# Crystals with the wurtzite structure: density, lattice parameter c and band gap

This table holds calculated density, lattice parameter c and band gap for 10 crystals with the wurtzite structure. The method is rSCAN, and the program is VASP.

| crystal | density (g/cm³) | c (Å) | band gap (eV) |
|---|---|---|---|
| GaAs | 5.3 | 6.594 | 0.9 |
| LaN | 5.8 | 5.849 | 1.5 |
| InSb | 5.6 | 7.618 | 0.0 |
| PdTe | 7.4 | 7.699 | 0.0 |
| MgO | 2.9 | 5.016 | 4.2 |
| AlSb | 4.2 | 7.184 | 1.4 |
| ZnTe | 5.6 | 7.099 | 1.8 |
| AlP | 2.4 | 6.341 | 2.3 |
| AlAs | 3.7 | 6.586 | 2.1 |
| AlN | 3.3 | 4.967 | 5.0 |

Lattice parameter c ranges from 4.967 Å for AlN to 7.699 Å for PdTe. By and large, the crystals with the larger band gap are those with the smaller lattice parameter c. Against this tendency, the band gap of AlAs exceeds that of LaN (2.1 eV against 1.5 eV), while its lattice parameter c is larger: 6.586 Å against 5.849 Å. Lattice parameter c rises at each step down the group: AlN 4.967 Å, AlP 6.341 Å, AlAs 6.586 Å, AlSb 7.184 Å.